Table of mean nearest-neighbour distance, band gap and density for crystals that contain boron

Calculated values of mean nearest-neighbour distance, band gap and density are given for 9 crystals that contain boron. All calculations were carried out in Quantum ESPRESSO 7.5 at the PBEsol level.

| crystal | structure | mean nearest-neighbour distance (Å) | band gap (eV) | density (g/cm³) |
|---|---|---|---|---|
| Ta5SiB2 | I4/mcm | 2.35 | 0.000 | 14.404 |
| Ti2GaB | P6_3/mmc | 2.34 | 0.000 | 5.085 |
| InBSbAs | P3m1 | 2.28 | 0.000 | 6.336 |
| Na2AlBC2 | P-6m2 | 2.13 | 0.000 | 2.392 |
| AlB2AsP2 | I-4m2 | 2.08 | 0.443 | 3.433 |
| B2SbP | R3m | 2.03 | 0.292 | 4.952 |
| B4As2PN | P-42m | 1.82 | 0.266 | 4.515 |
| TaNbB2O8 | I-4m2 | 1.56 | 3.014 | 6.631 |
| YScB2O6 | R-3 | 1.55 | 4.594 | 3.864 |

When the crystals are compared in pairs, the one with the larger band gap usually has the smaller mean nearest-neighbour distance. A counterexample is AlB2AsP2, whose band gap (0.443 eV) is larger than that of B4As2PN (0.266 eV) but whose mean nearest-neighbour distance (2.08 Å) is larger than the value for B4As2PN (1.82 Å). Measured band gaps are usually larger than those calculated with PBEsol.